**A look at formation energy, refractive index, mean nearest-neighbour distance and static permittivity across crystals that contain germanium**

This table lists formation energy, refractive index, mean nearest-neighbour distance and static permittivity for 6 crystals that contain germanium, all calculated with PBEsol in VASP 6.6.1.

```
crystal     structure  formation energy (eV/atom)  long-wavelength refractive index  mean nearest-neighbour distance (Å)  static relative permittivity
Si3Ge3N8           C2                     −0.6681                              2.28                                1.763                            11
SiGeN2O            Cc                     −1.2199                              1.93                                1.699                             7
MgCdGe2P4         I-4                     −0.1947                              3.32                                2.383                            13
MgZnGe2O4          Pm                     −1.4948                              2.24                                1.910                            17
MgZn3Ge2O8       R-3m                     −1.8101                              2.07                                1.875                            12
CaGeN2           R-3m                     −0.2688                              2.30                                1.879                            10
```

Roughly speaking, crystals with a higher refractive index tend to have a higher formation energy too. MgZnGe2O4 and SiGeN2O don't follow the trend. The refractive index of MgZnGe2O4 is 2.24, that of SiGeN2O 1.93, yet MgZnGe2O4 has the lower formation energy: −1.4948 eV/atom against −1.2199 eV/atom. Of the crystals listed, 3 contain oxygen. Their formation energy averages −1.5083 eV/atom, against −0.3772 eV/atom for the remaining ones. With refractive index at 2.28 and 2.24, Si3Ge3N8 and MgZnGe2O4 are practically twins there, but not in formation energy, where they have −0.6681 eV/atom and −1.4948 eV/atom.